Here are 17 crystals that contain manganese, with their Young's modulus, degree of spin polarisation near the Fermi level and maximum atomic spin moment as calculated with r2SCAN using the unnamed plane-wave code. Mean atomic mass comes straight from the formula rather than from the calculations.

```
crystal      structure  Young's modulus (GPa)  degree of spin polarisation (%)  max. spin moment of an atom (μB)  mean atomic mass (u)
MnB           I4_1/amd                    472                                3                              2.33                  32.9
Mn2N             P-31m                    301                                5                              2.51                  41.3
MnGaNiRh          Pmmm                    165                                8                              3.92                  71.6
MnNi2Sb        Heusler                     82                               15                              3.86                  73.5
MnAu         CsCl type                     92                               32                              4.21                 126.0
Mn3CdGe2        P6/mmm                    109                               34                              3.32                  70.4
MnPdSb    half-Heusler                     81                               36                              4.19                  94.4
MnFeNi6          Fm-3m                    271                               38                              3.52                  57.9
MnAlNiRh          Pmmm                    223                               38                              3.85                  60.9
MnFePd6          Fm-3m                    176                               43                              4.16                  93.7
MnCo5Pt2        I4/mmm                    246                               47                              3.74                  92.5
MnNiSn        P6_3/mmc                     98                               49                              3.93                  77.4
Mn4Co3Pd        P4/mmm                    242                               73                              3.68                  62.9
MnCoIrGe         F-43m                    212                               82                              3.54                  94.7
Mn4Co3Pt        P4/mmm                    263                               82                              3.60                  74.0
Mn4GeTe5          R-3m                     81                               89                              4.71                  93.0
Mn2ZnO6          P-31m                    163                              100                              2.35                  30.1
```

Where the Young's modulus is higher, the maximum atomic spin moment is mostly smaller. MnCo5Pt2 and Mn2ZnO6 go against this tendency. MnCo5Pt2 has the higher Young's modulus (246 GPa against 163 GPa), yet its maximum atomic spin moment is larger than that of Mn2ZnO6: 3.74 μB compared with 2.35 μB.